We report the mean nearest-neighbour distance, lattice parameter c, density and minimum optical phonon frequency of 6 crystals of space group R3m that contain carbon. All values were obtained from HSE06 calculations performed with the unnamed plane-wave code.

```
crystal  mean nearest-neighbour distance (Å)  c (Å)  density (g/cm³)  min. optical phonon at Γ (cm⁻¹)
Ta2GaC                                2.3291  20.61             13.0                              109
GaMo2C                                2.2564  19.86              8.7                              116
V2GaC                                 2.1658  19.37              6.6                              128
TaMoCN                                2.1249  15.35             11.8                              151
Ti7NbC4                               2.0876  14.85              5.0                              201
Ti7TaC4                               2.0862  14.86              5.9                              166
```

Ordering the crystals by lattice parameter c yields exactly the reverse of their order by minimum optical phonon frequency, without exception. The highest minimum optical phonon frequency in the table, 201 cm⁻¹, belongs to Ti7NbC4, and the lowest, 109 cm⁻¹, to Ta2GaC.